Table of minimum direct gap and mean nearest-neighbour distance for crystals that contain zirconium

For 15 crystals that contain zirconium, I ran PBEsol calculations in the unnamed plane-wave code and collected the minimum direct gap and mean nearest-neighbour distance in the table below.

```json
[
  {"crystal": "ZrSnO4 (Pc)", "minimum direct gap (eV)": 3.097, "mean nearest-neighbour distance (Å)": 2.034},
  {"crystal": "ZrTi3O8 (Cmmm)", "minimum direct gap (eV)": 2.097, "mean nearest-neighbour distance (Å)": 1.959},
  {"crystal": "Zr4GeO10 (Immm)", "minimum direct gap (eV)": 1.294, "mean nearest-neighbour distance (Å)": 2.139},
  {"crystal": "Zr2Hf4SiGeO16 (P-4m2)", "minimum direct gap (eV)": 3.872, "mean nearest-neighbour distance (Å)": 1.864},
  {"crystal": "CaZrS3 (Pnma)", "minimum direct gap (eV)": 0.419, "mean nearest-neighbour distance (Å)": 2.571},
  {"crystal": "Zr4HfO10 (R-3m)", "minimum direct gap (eV)": 3.711, "mean nearest-neighbour distance (Å)": 2.188},
  {"crystal": "ZrSn2Pb3O9 (Pmm2)", "minimum direct gap (eV)": 2.089, "mean nearest-neighbour distance (Å)": 2.130},
  {"crystal": "BaCaZr2O6 (I-42m)", "minimum direct gap (eV)": 3.740, "mean nearest-neighbour distance (Å)": 2.191},
  {"crystal": "ZrSn2N4 (Pm)", "minimum direct gap (eV)": 0.766, "mean nearest-neighbour distance (Å)": 2.044},
  {"crystal": "CaZr2PbO6 (I-42m)", "minimum direct gap (eV)": 3.312, "mean nearest-neighbour distance (Å)": 2.175},
  {"crystal": "LaLuZr2O7 (Imma)", "minimum direct gap (eV)": 3.007, "mean nearest-neighbour distance (Å)": 2.128},
  {"crystal": "SrZrO3 (R3c)", "minimum direct gap (eV)": 3.806, "mean nearest-neighbour distance (Å)": 2.158},
  {"crystal": "BaSrZr2O6 (Pmm2)", "minimum direct gap (eV)": 3.486, "mean nearest-neighbour distance (Å)": 2.206},
  {"crystal": "ZrHfTi2O8 (C222)", "minimum direct gap (eV)": 2.256, "mean nearest-neighbour distance (Å)": 1.977},
  {"crystal": "Zr2CdPbS6 (Pmm2)", "minimum direct gap (eV)": 0.662, "mean nearest-neighbour distance (Å)": 2.494}
]
```

CaZrS3 has the largest mean nearest-neighbour distance in the table at 2.571 Å, and Zr2Hf4SiGeO16 the smallest mean nearest-neighbour distance at 1.864 Å. I could not find a consistent link between the mean nearest-neighbour distance and the minimum direct gap in these data. ZrSnO4 and ZrSn2N4 have nearly the same mean nearest-neighbour distance (2.034 Å and 2.044 Å), but clearly different minimum direct gaps: 3.097 eV and 0.766 eV.